# Crystals of space group P-4m2: calculated band gap, elastic constant C12 and maximum zone-centre phonon frequency without LO shift

For 13 crystals of space group P-4m2, we calculated the band gap, elastic constant C12 and maximum zone-centre phonon frequency without LO shift using PBEsol as implemented in VASP 6.6.1, and the results are collected here.

```
crystal     band gap (eV)  C12 (GPa)  max. phonon at Γ, no LO shift (cm⁻¹)
CuInS2              0.000       41.7                                   301
InAlSb2             0.483       22.3                                   308
HfSiC2              0.000       64.8                                   747
Al3CuP2Se2          0.878       38.2                                   444
Zn2TeS              0.891       28.7                                   264
ZnCd2HgTe4          0.294       24.8                                   175
Al3CuP2S2           1.155       42.7                                   476
NaMgCuTe2           1.008       19.5                                   286
Si5Ge3              0.371       28.0                                   475
GaIn3N4             0.000       64.0                                   603
Al3CuP2Te2          0.521       36.1                                   414
Ga3InP4             1.290       29.8                                   368
Hg2SeS              0.000       34.7                                   227
```

In this set, the elastic constant C12 spans 19.5 GPa (NaMgCuTe2) to 64.8 GPa (HfSiC2). As a general tendency, the elastic constant C12 is higher in crystals whose maximum zone-centre phonon frequency without LO shift is higher. An exception appears for Si5Ge3 and CuInS2, where Si5Ge3 has the higher maximum zone-centre phonon frequency without LO shift (475 cm⁻¹ against 301 cm⁻¹) but a lower elastic constant C12 (28.0 GPa against 41.7 GPa). The mean elastic constant C12 comes to 27.3 GPa across the 4 crystals that contain tellurium, and to 40.7 GPa across the others.